This table lists the effective hole mass and minimum direct gap of 7 crystals that contain tin, which I calculated with r2SCAN in VASP 6.6.1. Before these calculations, the crystal structures were relaxed with PBE+D3(BJ). Unlike the other columns, the mean atomic mass needs no calculation beyond the formula.

```
crystal     structure  mean atomic mass (u)  hole mass (mₑ)  minimum direct gap (eV)
TiSn4SeS9        P3m1                  59.3             0.2                    0.539
TiSn3Se5S3       P3m1                  74.6             0.9                    0.586
TiSn2S6          C2/m                  53.1             0.5                    0.726
ZnCdSnO3         P4mm                  57.4             0.8                    1.046
Sn4Se3S5         P3m1                  72.7             0.6                    1.250
GeSnS4           P2/m                  53.3             1.0                    1.347
PtSn2S6         P-3m1                  69.4             1.6                    1.683
```

Most crystals with a larger effective hole mass also come out with a larger minimum direct gap. Against this tendency, the minimum direct gap of TiSn3Se5S3 (0.586 eV) is smaller than that of Sn4Se3S5 (1.250 eV), although TiSn3Se5S3 has a larger effective hole mass (0.9 mₑ against 0.6 mₑ).